For 8 crystals of three elements, we calculated the minimum optical phonon frequency, effective hole mass, bulk modulus and effective electron mass with LDA, using ABINIT, and the results are collected in the table below.

```
crystal,min. optical phonon at Γ (cm⁻¹),hole mass (mₑ),bulk modulus (GPa),electron mass (mₑ)
LiAgS (half-Heusler),162.7,0.2,69.3,0.1
Al2SbAs (P-4m2),76.2,0.2,64.4,0.1
NbFeAs (half-Heusler),238.1,0.9,218.5,0.3
NaLi2As (Heusler),161.3,0.3,39.7,0.3
NbFeBi (half-Heusler),185.8,0.9,172.9,0.3
Ta2PbO6 (P-31m),21.1,0.7,113.6,0.9
ZrCoAs (half-Heusler),227.2,1.2,177.7,2.3
ZrCoP (half-Heusler),269.7,1.2,191.4,2.5
```

- As a rule, though not without exceptions, a higher bulk modulus goes along with a higher minimum optical phonon frequency in this set.
- Compare Ta2PbO6 with NaLi2As. The bulk modulus is higher for Ta2PbO6 (113.6 GPa against 39.7 GPa), but the minimum optical phonon frequency of Ta2PbO6 is lower (21.1 cm⁻¹ against 161.3 cm⁻¹).
- The values of the minimum optical phonon frequency span from 21.1 cm⁻¹, found for Ta2PbO6, to 269.7 cm⁻¹, found for ZrCoP.